# Calculated distance to the site's neighbours, density of states near the Fermi level and change in volume per atom of point defects in crystals that contain copper

This table gives calculated values of the distance to the site's neighbours, density of states near the Fermi level and change in volume per atom for 7 point defects in crystals that contain copper, with every calculation done in SIESTA at the vdW-DF-cx level.

| crystal | crystal structure | defect | mean distance to neighbours (Å) | DOS within 0.4 eV of the Fermi level (states/eV per atom) | change in volume (%) |
|---|---|---|---|---|---|
| Li4CuAgBi2 | R3m | 12.5% Sn | 2.99 | 0.09 | -1.587 |
| InCuAgPt | Pmmm | 12.5% Zn | 2.84 | 0.35 | 0.168 |
| SrCu2Sb2 | P4/nmm | 25% Bi | 2.72 | 0.30 | 2.176 |
| Cu5Au2Pd | P4/mmm | 25% Hg | 2.67 | 0.26 | 0.710 |
| ZnCu | CsCl type | 25% Fe | 2.51 | 0.33 | -1.082 |
| Co3Cu | P-6m2 | 16.7% Ni | 2.45 | 1.03 | 0.293 |
| ZnCuO2 | R3m | 25% In | 2.09 | 0.52 | 4.905 |

The density of states near the Fermi level ranges from 0.09 states/eV per atom for Li4CuAgBi2 with 12.5% Sn, which has the lowest density of states near the Fermi level, up to 1.03 states/eV per atom for Co3Cu with 16.7% Ni, which has the highest density of states near the Fermi level. The density of states near the Fermi level and the distance to the site's neighbours appear to be inversely linked, since a higher density of states near the Fermi level generally comes with a smaller distance to the site's neighbours in this set. InCuAgPt with 12.5% Zn does not follow this trend, however: its density of states near the Fermi level is higher than that of Cu5Au2Pd with 25% Hg (0.35 states/eV per atom against 0.26 states/eV per atom), yet its distance to the site's neighbours, 2.84 Å, is larger than the 2.67 Å of Cu5Au2Pd with 25% Hg.